Calculated mean nearest-neighbour distance, density, minimum optical phonon frequency and maximum zone-centre phonon frequency without LO shift are tabulated for 6 crystals that contain selenium. Calculations were done with optB88-vdW in CP2K 2026.2.

```
crystal    structure  mean nearest-neighbour distance (Å)  density (g/cm³)  min. optical phonon at Γ (cm⁻¹)  max. phonon at Γ, no LO shift (cm⁻¹)
Pt2TeSe2S       P3m1                                2.564            8.741                             31.1                                296.38
Au3AsSeS2         Cm                                2.389            8.228                            -63.5                                358.46
TaSe2      CdI2 type                                2.617            8.227                            143.3                                256.75
HgCdSe2         P3m1                                2.703            6.383                             25.8                                172.28
ZnCdTeSe         R3m                                2.596            5.315                             50.6                                203.62
GaInSe2          R3m                                2.609            5.048                             41.4                                256.03
```

At 8.741 g/cm³, the density of Pt2TeSe2S is the highest in the table. The lowest is that of GaInSe2, at 5.048 g/cm³. A higher maximum zone-centre phonon frequency without LO shift mostly goes with a higher density here. Compare GaInSe2 (maximum zone-centre phonon frequency without LO shift 256.03 cm⁻¹, density 5.048 g/cm³) with HgCdSe2 (maximum zone-centre phonon frequency without LO shift 172.28 cm⁻¹, density 6.383 g/cm³). GaInSe2 has the higher maximum zone-centre phonon frequency without LO shift, yet the lower density. A close match in maximum zone-centre phonon frequency without LO shift is found for TaSe2 and GaInSe2, at 256.75 cm⁻¹ and 256.03 cm⁻¹. In density they are clearly apart, at 8.227 g/cm³ and 5.048 g/cm³.

A negative entry in the frequency table stands for an imaginary frequency, which shows that this form of the structure is not stable.